## Computed ionisation energy and band gap of single layers

Calculations with rev-vdW-DF2 in CP2K gave the ionisation energy and band gap of 8 single layers, which are listed in the table. The structures used here had first been relaxed with PBE+D3(BJ).

| crystal | ionisation energy (eV) | band gap (eV) |
|---|---|---|
| Bi5SbTe8Se | 5.24 | 0.8 |
| As2Se3 | 5.26 | 0.8 |
| MoSe2 | 5.44 | 1.6 |
| Pt2SnSe6 | 5.53 | 1.0 |
| PtSe2 | 5.78 | 1.3 |
| ZnPS3 | 5.97 | 2.2 |
| SrSbSe3 | 6.15 | 1.4 |
| In3Se2S | 6.16 | 1.6 |

In most pairs of crystals, the one with the larger band gap also had the higher ionisation energy. Not every pair followed it. MoSe2 had a larger band gap than PtSe2 (1.6 eV against 1.3 eV), but an ionisation energy of 5.44 eV, which was lower than the 5.78 eV of PtSe2.